Calculated maximum gap near the Fermi level and distance to the site's neighbours of bromine-doped crystals

The following table contains the maximum gap near the Fermi level and distance to the site's neighbours of 14 bromine-doped crystals. These values were obtained by calculation with PBEsol, run in Quantum ESPRESSO 7.5.

<table>
<tr><th>crystal</th><th>crystal structure</th><th>defect</th><th>max. gap near the Fermi level (eV)</th><th>mean distance to neighbours (Å)</th></tr>
<tr><td>SrCl2</td><td>Pnnm</td><td>Br-doped, cell of 24 atoms</td><td>5.05</td><td>3.001</td></tr>
<tr><td>RbK2Cl3</td><td>I4/mmm</td><td>Br-doped, cell of 30 atoms</td><td>4.85</td><td>3.255</td></tr>
<tr><td>NaCl</td><td>rock salt</td><td>Br-doped, cell of 54 atoms</td><td>4.84</td><td>2.882</td></tr>
<tr><td>MgZn3Cl8</td><td>P1</td><td>Br-doped, cell of 24 atoms</td><td>4.04</td><td>2.398</td></tr>
<tr><td>CdCl2</td><td>–</td><td>Br-doped, sheet, cell of 36 atoms</td><td>3.88</td><td>2.750</td></tr>
<tr><td>KI</td><td>CsCl type</td><td>Br-doped, cell of 32 atoms</td><td>3.31</td><td>3.582</td></tr>
<tr><td>TlCl</td><td>Cmcm</td><td>Br-doped, cell of 24 atoms</td><td>2.10</td><td>3.202</td></tr>
<tr><td>Cs2TiCl6</td><td>Fm-3m</td><td>Br-doped, cell of 36 atoms</td><td>2.05</td><td>2.520</td></tr>
<tr><td>Zn5CdS6</td><td>P3m1</td><td>Br-doped, cell of 36 atoms</td><td>1.26</td><td>2.690</td></tr>
<tr><td>CdZnS2</td><td>P3m1</td><td>Br-doped, cell of 36 atoms</td><td>1.25</td><td>2.731</td></tr>
<tr><td>K2PtI6</td><td>P4/mnc</td><td>Br-doped, cell of 36 atoms</td><td>0.82</td><td>2.523</td></tr>
<tr><td>Cd2SeS</td><td>R3m</td><td>Br-doped, +0.5% biaxial strain in the (0001) plane, cell of 28 atoms</td><td>0.51</td><td>2.866</td></tr>
<tr><td>PbTe</td><td>rock salt</td><td>Br-doped, cell of 32 atoms</td><td>0.25</td><td>3.274</td></tr>
<tr><td>Y2HSe2I</td><td>Pmm2</td><td>Br-doped, cell of 24 atoms</td><td>0.22</td><td>2.967</td></tr>
</table>

Of the crystals in the table, Br-doped KI had the largest distance to the site's neighbours, at 3.582 Å, and Br-doped MgZn3Cl8 the smallest, at 2.398 Å. No clear relation between the distance to the site's neighbours and the maximum gap near the Fermi level was apparent in this table. Averaged over the 3 crystals that contain zinc, the distance to the site's neighbours was 2.606 Å, and over the remaining ones 2.984 Å. With almost the same distance to the site's neighbours (3.255 Å against 3.274 Å), Br-doped RbK2Cl3 and Br-doped PbTe still differed markedly in maximum gap near the Fermi level (4.85 eV against 0.25 eV).